# Calculated mean nearest-neighbour distance and longitudinal speed of sound of crystals that contain tungsten

For 18 crystals that contain tungsten, we calculated the mean nearest-neighbour distance and longitudinal speed of sound with PET-OMat-S, using UPET 0.3.1, and the results are collected in the table below.

| crystal | structure | mean nearest-neighbour distance (Å) | longitudinal speed of sound (km/s) |
|---|---|---|---|
| VCo2WSi2 | Pmc2_1 | 2.34 | 6.59 |
| WMoO6 | Cmmm | 1.91 | 7.72 |
| Pt4W | I4/m | 2.75 | 4.35 |
| CoPdPtW | Pmmm | 2.69 | 4.90 |
| ZrWO4 | Pc | 2.11 | 6.54 |
| Ti6Co2NiW3 | Cmmm | 2.65 | 5.08 |
| WP | WC type | 2.47 | 5.90 |
| Ta5Nb2WC6 | Pm | 2.19 | 5.63 |
| Co4CuIrWMo | Pm | 2.53 | 5.51 |
| Au7W | Fm-3m | 2.93 | 3.09 |
| Ti3Al2W3C4 | P3m1 | 2.23 | 6.19 |
| Zn5CdW2N8 | P1 | 1.96 | 5.30 |
| Rb2WBr6 | Fm-3m | 2.84 | 1.83 |
| WMoSi2Ge2 | Cm | 2.64 | 6.31 |
| Nb2CrWN2 | P4mm | 2.13 | 6.76 |
| Ta2Co9W | R3m | 2.49 | 5.60 |
| VWSi4 | Cmmm | 2.59 | 7.25 |
| IrRuW2O10 | Cm | 1.90 | 6.47 |

As a rule, though not without exceptions, a higher longitudinal speed of sound goes along with a smaller mean nearest-neighbour distance in this set. Compare VWSi4 with Zn5CdW2N8. The longitudinal speed of sound is higher for VWSi4 (7.25 km/s against 5.30 km/s), but the mean nearest-neighbour distance of VWSi4 is larger (2.59 Å against 1.96 Å). The mean nearest-neighbour distance ranges from 1.90 Å for IrRuW2O10 up to 2.93 Å for Au7W.